**Calculated maximum shift of a host atom and outward shift of the neighbours of point defects in crystals that contain germanium**

The table below lists the maximum shift of a host atom and outward shift of the neighbours of 6 point defects in crystals that contain germanium. I calculate all values with revPBE+D3(BJ) in CP2K.

| crystal | crystal structure | defect | max. shift of a host atom (Å) | mean outward shift of neighbours (Å) |
|---|---|---|---|---|
| GePb3C2 | P3m1 | Ge vacancy, cell of 23 atoms | 0.694 | −0.382 |
| ZnGeAsP | R3m | Zn vacancy, cell of 27 atoms | 0.325 | −0.299 |
| La3AgGeS7 | P6_3 | Ag-on-S antisite (site 2 of 3), cell of 24 atoms | 0.250 | −0.223 |
| GeSn3O8 | P2/m | O vacancy (site 1 of 4), cell of 23 atoms | 0.122 | −0.042 |
| Ge3Sn3N8 | Imm2 | Ge-on-Sn antisite (4-fold site), cell of 28 atoms | 0.117 | −0.116 |
| SiGeO4 | P-42_1m | Si-on-Ge antisite, cell of 24 atoms | 0.089 | −0.070 |

The maximum shift of a host atom ranges from 0.089 Å for the Si-on-Ge antisite in SiGeO4 up to 0.694 Å for the Ge vacancy in GePb3C2. On the whole, the maximum shift of a host atom falls as the outward shift of the neighbours rises: where the outward shift of the neighbours is larger, the maximum shift of a host atom tends to be smaller. The O vacancy in GeSn3O8 and the Ge-on-Sn antisite in Ge3Sn3N8 go against this: the O vacancy in GeSn3O8 has the larger outward shift of the neighbours (−0.042 Å against −0.116 Å), yet its maximum shift of a host atom is larger, 0.122 Å against 0.117 Å.